# Calculated shear modulus, minimum optical phonon frequency and mean nearest-neighbour distance of crystals of two elements

The shear modulus, minimum optical phonon frequency and mean nearest-neighbour distance shown below were not measured but calculated, with PBE in the unnamed plane-wave code, for 12 crystals of two elements.

```
crystal    structure  shear modulus (GPa)  min. optical phonon at Γ (cm⁻¹)  mean nearest-neighbour distance (Å)
Sn3P4         P6_3/m                 13.7                             −146                               2.5448
PdSe2           Pa-3                 17.2                               68                               2.4993
LaY             P3m1                 20.2                               39                               3.5988
Ge3Pb          P-4m2                 25.0                               43                               2.6016
TiNb            Cmmm                 36.4                               63                               2.8358
Al2Co         I4/mmm                 63.4                              225                               2.5076
TiAl          P4/mmm                 69.8                              262                               2.8246
Ga2O3           R-3c                 86.7                              143                               1.9519
V2W      cubic Laves                 95.8                              145                               2.6159
FeSi           P2_13                139.5                              208                               2.2749
NiRu3          P-6m2                142.8                              125                               2.6038
SiC             R-3m                160.7                              199                               1.7614
```

- If we sort the table by shear modulus, SiC comes out on top with 160.7 GPa, and Sn3P4 sits at the bottom with 13.7 GPa.
- As a rule of thumb for this table, a higher shear modulus mostly comes with a higher minimum optical phonon frequency, even if not every pair of crystals follows it.
- An exception can be found in NiRu3 and Al2Co. With 142.8 GPa, NiRu3 has a higher shear modulus than Al2Co with 63.4 GPa, yet its minimum optical phonon frequency (125 cm⁻¹) is lower than the minimum optical phonon frequency of Al2Co (225 cm⁻¹).

Before moving on, check the sign of every phonon frequency in the table. A negative entry is the usual way of writing an imaginary frequency, and such a frequency means the structure is not stable in this form.